Each row of the table is one of 9 crystals of space group I4/mmm that contain germanium, and the columns give the maximum zone-centre phonon frequency without LO shift, basal-plane product of resistivity and mean free path and Drude plasma energy. These numbers were not measured but calculated, with PBEsol in the unnamed plane-wave code.

```
crystal   max. phonon at Γ, no LO shift (cm⁻¹)  basal-plane product of resistivity and mean free path (×10⁻¹⁶ Ω m²)  Drude plasma energy (eV)
NbGe3                                   188.97                                                                 8.00                       6.3
TiGe3                                   215.79                                                                 9.09                       5.8
Ru2Ge3                                  238.13                                                                10.32                       4.4
ZrTiGe                                  273.02                                                                11.81                       4.1
W2Ge3                                   229.72                                                                12.09                       4.8
TiMoGe                                  287.54                                                                12.15                       4.3
TiTaGe                                  275.34                                                                12.88                       4.1
TiVGe                                   326.16                                                                13.22                       3.8
LaRu2Ge2                                288.29                                                                25.31                       4.1
```

There is a tendency in the table: where the Drude plasma energy is higher, the maximum zone-centre phonon frequency without LO shift is usually lower. It is a tendency, not a strict law, so some crystals may not follow it. We can see an exception when we compare TiMoGe with ZrTiGe. TiMoGe has the higher Drude plasma energy (4.3 eV against 4.1 eV), and yet its maximum zone-centre phonon frequency without LO shift of 287.54 cm⁻¹ is higher than the 273.02 cm⁻¹ of ZrTiGe. Among these crystals, the Drude plasma energy is highest for NbGe3, where it reaches 6.3 eV. It is lowest for TiVGe, at 3.8 eV.